## Lattice parameter a and formation energy of crystals of space group Cmcm that contain carbon

The table below has 6 crystals of space group Cmcm that contain carbon in it. The columns are lattice parameter a and formation energy. None of it is measured. It all comes from MACE-MPA-0 runs in MACE.

```
crystal   a (Å)  formation energy (eV/atom)
InCd2C     4.17                        0.84
NiC        3.69                        0.60
YRe2GeC    3.90                       −0.34
YRe2SiC    3.85                       −0.50
ThFe2SiC   3.84                       −0.53
Ta2NbC3    4.48                       −0.61
```

Sort by the formation energy and look at the lattice parameter a. It jumps around. No clear relation. The lattice parameter a runs from 3.69 Å for NiC up to 4.48 Å for Ta2NbC3.

Calculations like these do not show if all these crystals can be made. Some of them exist only on paper.